### Values of mean nearest-neighbour distance and surface energy in films with (100) faces

Calculated mean nearest-neighbour distance and surface energy (method PET-OMAD-S, code UPET) are tabulated for 12 films with (100) faces.

| crystal | crystal structure | film | mean nearest-neighbour distance (Å) | surface energy (J/m²) |
|---|---|---|---|---|
| CuAsS(100) | Pnma | 16.9 Å | 2.246 | 0.43 |
| Li2Sn5(100) | P4/mbm | 5.1 Å | 2.905 | 0.44 |
| AlGaInAs3(100) | Imm2 | 4.1 Å | 2.447 | 0.56 |
| SrN2(100) | I4/mmm | 13.5 Å | 1.655 | 0.57 |
| AlGa(100) | C2/m | 9.5 Å | 2.820 | 0.68 |
| Ba2ZrO4(100) | I4/mmm | 4.2 Å | 2.187 | 0.75 |
| VIrO4(100) | Cmmm | 6.3 Å | 1.858 | 1.03 |
| Ag8Au(100) | I4/mmm | 4.3 Å | 2.759 | 1.25 |
| Ti3Nb(100) | I4/mmm | 3.9 Å | 2.597 | 1.57 |
| Al3Cu4(100) | C2/m | 4.2 Å | 2.453 | 1.60 |
| RuSb2(100) | Pnnm | 15.0 Å | 2.577 | 1.75 |
| Zr2Au(100) | I4/mmm | 8.3 Å | 2.874 | 1.89 |

In the table, CuAsS(100) has the lowest surface energy, 0.43 J/m², and Zr2Au(100) the highest, 1.89 J/m². Mean nearest-neighbour distance and surface energy show no consistent trend with respect to each other here. A similar mean nearest-neighbour distance does not imply a similar surface energy: AlGaInAs3(100) has 2.447 Å and 0.56 J/m², Al3Cu4(100) has 2.453 Å and 1.60 J/m².